## Densities of states near the Fermi level of crystals of space group I4/mmm

The following table summarizes the densities of states near the Fermi level of 20 crystals of space group I4/mmm, as calculated with GPAW 26.7.0 at the r2SCAN level. The crystal structures had been relaxed beforehand with PBEsol. The mean atomic mass in the table is not a result of the calculations but follows directly from the chemical formula.

| crystal | mean atomic mass (u) | DOS within 0.2 eV of the Fermi level (states/eV per atom) |
|---|---|---|
| HfAu2 | 190.8 | 0.457 |
| ZrAu2 | 161.7 | 0.522 |
| TiAu2 | 147.3 | 0.443 |
| LaRh2Ge2 | 98.0 | 0.486 |
| TaGa3 | 97.5 | 0.151 |
| SrPd2As2 | 90.1 | 0.370 |
| YRh2Ge2 | 88.0 | 0.433 |
| LaRu2P2 | 80.6 | 0.455 |
| WSi2 | 80.0 | 0.069 |
| TlNi2S2 | 77.2 | 0.859 |
| SrNi2As2 | 71.0 | 0.512 |
| HfCo2Si2 | 70.5 | 0.413 |
| HfNi2Si2 | 70.4 | 0.488 |
| YNi2Ge2 | 70.3 | 0.614 |
| SrNi2Ge2 | 70.1 | 0.590 |
| Cu | 63.5 | 0.290 |
| YNi2P2 | 53.6 | 0.283 |
| NbSi2 | 49.7 | 0.288 |
| ScCu2PS2 | 44.5 | 0.723 |
| YNi2B2C | 40.0 | 0.465 |

The lowest density of states near the Fermi level is obtained for WSi2, with 0.069 states/eV per atom, and the highest for TlNi2S2, with 0.859 states/eV per atom. No clear relation between the density of states near the Fermi level and the mean atomic mass is apparent in this table. Down the group, the density of states near the Fermi level varies without a consistent direction: TiAu2 0.443 states/eV per atom, ZrAu2 0.522 states/eV per atom, HfAu2 0.457 states/eV per atom. Averaged over the 4 crystals that contain silicon, the density of states near the Fermi level is 0.315 states/eV per atom. For the rest of the table, the average is 0.478 states/eV per atom.